The following table gives the refractive index, band gap and birefringence for 9 crystals of three elements. These values come from r2SCAN+D3(BJ)-ATM calculations carried out in the unnamed code. The calculations start from structures previously relaxed with r2SCAN. The column of mean atomic mass is determined by the formula, not by the calculations.

| crystal | long-wavelength refractive index | mean atomic mass (u) | band gap (eV) | birefringence, extraordinary less ordinary index |
|---|---|---|---|---|
| TiSiO4 (F-43m) | 1.569 | 23 | 4.58 | 0.000 |
| Mg2SeS (I-42d) | 2.004 | 40 | 3.63 | 0.001 |
| Ba3P2O8 (R-3m) | 1.764 | 46 | 5.93 | −0.006 |
| Ba3As2O8 (R-3m) | 1.814 | 53 | 5.15 | 0.017 |
| LaCuO2 (R-3m) | 2.138 | 59 | 2.73 | −0.138 |
| Zn2SeS (I-42d) | 2.432 | 60 | 2.24 | 0.003 |
| Ga2TeS2 (I4_1md) | 2.415 | 66 | 2.48 | −0.082 |
| Ba3Ta2O8 (R-3m) | 1.861 | 69 | 5.22 | 0.031 |
| Ga2TeSe2 (I4_1md) | 2.500 | 85 | 2.12 | −0.095 |

The band gap mostly decreases as the refractive index increases. Ba3Ta2O8 departs from this trend. Its refractive index is higher than that of TiSiO4 (1.861 against 1.569), yet its band gap is larger (5.22 eV against 4.58 eV). Values of the refractive index lie between 1.569, for TiSiO4, and 2.500, for Ga2TeSe2.